Computed shear modulus and lattice parameter a of crystals of space group R3

The table below lists shear modulus and lattice parameter a for 6 crystals of space group R3, all calculated with LDA in SIESTA 5.4.2.

| crystal | shear modulus (GPa) | a (Å) |
|---|---|---|
| NaLiTaNbO6 | 79 | 5.284 |
| AlGa2InO6 | 99 | 5.057 |
| LiTaNbAgO6 | 66 | 5.295 |
| In3BiO6 | 54 | 5.648 |
| Li2TaNbO6 | 85 | 5.089 |
| MgZnSn2O6 | 72 | 5.252 |

Sorting by shear modulus mostly sorts by lattice parameter a in reverse: crystals with a higher shear modulus generally show a smaller lattice parameter a. The trend breaks for NaLiTaNbO6 and MgZnSn2O6. With 79 GPa against 72 GPa, the shear modulus of NaLiTaNbO6 is higher, while its lattice parameter a of 5.284 Å is larger than the 5.252 Å of MgZnSn2O6. The highest shear modulus in the table belongs to AlGa2InO6, at 99 GPa, and the lowest to In3BiO6, at 54 GPa.